Calculated values of band gap, electron affinity and ionisation energy are tabulated for 11 films that contain nitrogen. The method is r2SCAN and the program VASP. Before these calculations, the structures were relaxed with PBEsol.

| crystal | crystal structure | film | band gap (eV) | electron affinity (eV) | ionisation energy (eV) |
|---|---|---|---|---|---|
| Al2B2PN3(010) | Cm | 4.0 Å | 1.0 | 4.22 | 5.19 |
| Ge2N2O(110) | Cmc2_1 | 19.7 Å | 2.6 | 4.33 | 6.89 |
| Ta3N5(001) | – | 10 Å, Ta at the surface | 1.5 | 3.31 | 4.84 |
| AlGaInN3(001) | P2_1 | 4.9 Å | 1.7 | 4.38 | 6.06 |
| AlB2N3(100) | I-4m2 | 8.1 Å | 1.8 | 3.76 | 5.56 |
| AlN(10-10) | wurtzite | 5.4 Å | 3.1 | 2.85 | 5.91 |
| Al2PN(11-20) | R3m | 6.9 Å | 1.8 | 3.67 | 5.46 |
| Al5AsP2N2(11-20) | R3m | 3.6 Å | 2.2 | 3.49 | 5.65 |
| Ge2SiN4(010) | P2_1/m | 7.6 Å | 1.4 | 4.75 | 6.12 |
| NaSnN(11-20) | P6_3mc | 10.0 Å | 0.9 | 2.71 | 3.58 |
| Si2N2O(010) | Cmc2_1 | 11.0 Å | 3.7 | 3.18 | 6.85 |

Crystals with a higher ionisation energy mostly have a larger band gap as well. Compare Ge2SiN4(010) with AlB2N3(100): the ionisation energy is 6.12 eV and 5.56 eV respectively, so Ge2SiN4(010) has the higher ionisation energy, yet its band gap is smaller (1.4 eV against 1.8 eV). Of all the entries, Si2N2O(010) has the largest band gap, at 3.7 eV. The smallest is that of NaSnN(11-20), at 0.9 eV.